For 11 sheets that contain sulfur, the electron affinity, ionisation energy and band gap were calculated with r2SCAN using GPAW 26.7.0, and the table gives the results. All calculations use structures previously relaxed with rev-vdW-DF2.

| crystal | form | electron affinity (eV) | ionisation energy (eV) | band gap (eV) |
|---|---|---|---|---|
| Ge4Se3S | single layer | 3.3 | 4.70 | 1.44 |
| GeS | 2 layers | 3.4 | 5.12 | 1.69 |
| Ge2SeS | 4 layers | 3.6 | 4.87 | 1.28 |
| GeSnS2 | 2 layers | 3.8 | 4.86 | 1.03 |
| Ga2FeS4 | 2 layers | 3.9 | 4.51 | 0.59 |
| WS2 | 2 layers | 4.0 | 5.53 | 1.57 |
| GaSBr | single layer | 4.9 | 6.70 | 1.78 |
| CrSBr | single layer | 5.4 | 6.52 | 1.16 |
| CoSBr | single layer | 5.8 | 6.03 | 0.26 |
| HfS2 | single layer | 5.8 | 7.23 | 1.40 |
| TiS2 | 4 layers | 6.2 | 6.52 | 0.34 |

The ionisation energy ranges from 4.51 eV for Ga2FeS4 to 7.23 eV for HfS2. In most pairs, the crystal with the larger electron affinity also has the higher ionisation energy. Ga2FeS4 and GeS run against this tendency: Ga2FeS4 has the larger electron affinity (3.9 eV against 3.4 eV), yet its ionisation energy is lower, 4.51 eV against 5.12 eV. For the rest of the table the mean ionisation energy is 6.15 eV, compared with 4.89 eV for the 4 crystals that contain germanium.